# Change in volume per atom and maximum gap near the Fermi level of point defects in crystals that contain magnesium

Below are change in volume per atom and maximum gap near the Fermi level of 15 point defects in crystals that contain magnesium. They come from r2SCAN+D4 calculations run in the unnamed code.

\begin{tabular}{lrrrr}
\hline
crystal & crystal structure & defect & change in volume (\%) & max. gap near the Fermi level (eV) \\
\hline
Mg2Si & antifluorite & Ag-doped, cell of 48 atoms & -0.4 & 0.46 \\
MgS & rock salt & 6.25\% As & 1.3 & 2.81 \\
MgSe & zinc blende & Bi-doped, cell of 54 atoms & 1.4 & 1.88 \\
MgZnH4O4 & C2/m & Ga-doped, cell of 40 atoms & 4.8 & 2.88 \\
MgSiP2 & I-42d & Sb-doped, cell of 64 atoms & 1.2 & 1.57 \\
Mg2SiO4 & P-3m1 & N-doped, cell of 42 atoms & 0.7 & 4.64 \\
Mg2ZnO3 & P-3m1 & Li-doped, cell of 54 atoms & -0.6 & 4.21 \\
MgO & rock salt & P-doped, cell of 32 atoms & 7.3 & 3.81 \\
Mg2BiAsO6 & Cmcm & S-doped, cell of 40 atoms & 3.4 & 3.31 \\
MgZn3O4 & P3m1 & N-doped, cell of 32 atoms & 0.2 & 1.06 \\
MgZnCd2S4 & Pm & 25\% Cl & 1.5 & 0.95 \\
Mg2Zn3S5 & R3m & Li-doped, cell of 40 atoms & -0.8 & 3.00 \\
MgZn6Te7 & R3m & Al-doped, cell of 42 atoms & 1.0 & 1.66 \\
MgZn4Te2Se3 & Cm & 6.67\% As & -0.1 & 1.81 \\
Mg2Si2AsP3 & C2 & 16.7\% S & 1.4 & 1.20 \\
\hline
\end{tabular}

Knowing the change in volume per atom of a crystal here says little about its maximum gap near the Fermi level.